# Defect formation energy and maximum shift of a host atom of nickel vacancies: calculated values

The following table covers 8 nickel vacancies. The defect formation energy and maximum shift of a host atom given there were calculated in UPET 0.3.1 with PET-OMAD-S.

```
crystal,crystal structure,defect,defect formation energy (eV),max. shift of a host atom (Å)
NiTe,NiAs type,"Ni vacancy, +0.5% biaxial strain in the (0001) plane, cell of 31 atoms",-0.39,0.0
Ni2P,P-62m,"Ni vacancy (11-fold site), cell of 26 atoms",-0.20,0.1
Al5Ni3,P4/mmm,"Ni vacancy (site 3 of 3), cell of 31 atoms",0.00,0.2
NiAs,NiAs type,"Ni vacancy, cell of 31 atoms",0.24,0.1
Ni3Sn,Pmmn,"Ni vacancy (site 1 of 2), cell of 31 atoms",0.56,0.1
Al4Ni3,C2/m,"Ni vacancy (8-fold site), cell of 34 atoms",0.59,0.1
NiS,P4_2/mmc,"Ni vacancy, cell of 31 atoms",0.81,0.1
NiB,Cmcm,"Ni vacancy, cell of 23 atoms",1.40,0.1
```

At 1.40 eV, the defect formation energy of the Ni vacancy in NiB is the highest in the table. That of the Ni vacancy in NiTe, at −0.39 eV, is the lowest. I see no clear relation between the defect formation energy and the maximum shift of a host atom in this table. For clarity, the defects carry no charge, and the energies assume that atoms are exchanged with the pure elements.